**Crystals with the zinc-blende structure that contain molybdenum: density and lattice parameter a**

We consider here 6 crystals with the zinc-blende structure that contain molybdenum, whose density and lattice parameter a were computed with PBE in VASP 6.6.1 and are listed in the table that follows. The mean atomic mass is not a result of the calculations but follows directly from the chemical formula.

| crystal | density (g/cm³) | a (Å) | mean atomic mass (u) |
|---|---|---|---|
| MoBi | 8.0 | 6.317 | 152.47 |
| MoSb | 6.3 | 6.128 | 108.86 |
| MoSn | 6.1 | 6.166 | 107.33 |
| GaMo | 5.9 | 5.722 | 82.84 |
| MoF | 6.5 | 4.890 | 57.47 |
| BeMo | 5.5 | 5.035 | 52.48 |

Taken as a whole, the table shows the mean atomic mass increasing with the lattice parameter a, albeit not in every case. Compare MoSn with MoSb: the lattice parameter a is larger for MoSn (6.166 Å, against 6.128 Å), whereas the mean atomic mass is lower (107.33 u, against 108.86 u). Of the crystals in the table, MoBi has the largest lattice parameter a, at 6.317 Å, and MoF the smallest, at 4.890 Å.